Below you will find 6 point defects in crystals that contain cobalt with their density of states near the Fermi level and maximum atomic spin moment, all of them computed with SOGGA in VASP. These values were computed on structures that had already been relaxed with r2SCAN.

| crystal | crystal structure | defect | DOS within 0.4 eV of the Fermi level (states/eV per atom) | max. spin moment of an atom (μB) |
|---|---|---|---|---|
| Mn2GaCo | F-43m | Ge-doped, cell of 32 atoms | 1.084 | 3.14 |
| Co | hcp | As-doped, cell of 36 atoms | 0.999 | 1.65 |
| Al5Co4Pt | P4/mmm | Co-on-Al antisite (site 3 of 3), cell of 40 atoms | 0.550 | 1.66 |
| Fe3Co5Pd2 | P3m1 | 16.7% Al | 1.180 | 2.72 |
| In2CoAu2 | P3m1 | Li-doped, cell of 30 atoms | 0.825 | 1.25 |
| MnCo2Ge | Heusler | Cu-doped, cell of 32 atoms | 0.537 | 3.03 |

In this table, the maximum atomic spin moment and the density of states near the Fermi level are not related in any clear way. Of all the crystals here, Fe3Co5Pd2 with 16.7% Al has the highest density of states near the Fermi level (1.180 states/eV per atom), while Cu-doped MnCo2Ge has the lowest (0.537 states/eV per atom). With maximum atomic spin moments of 1.65 μB and 1.66 μB, As-doped Co and the Co-on-Al antisite in Al5Co4Pt hardly differ in this respect. In density of states near the Fermi level, though, they are clearly apart: 0.999 states/eV per atom for As-doped Co and 0.550 states/eV per atom for the Co-on-Al antisite in Al5Co4Pt.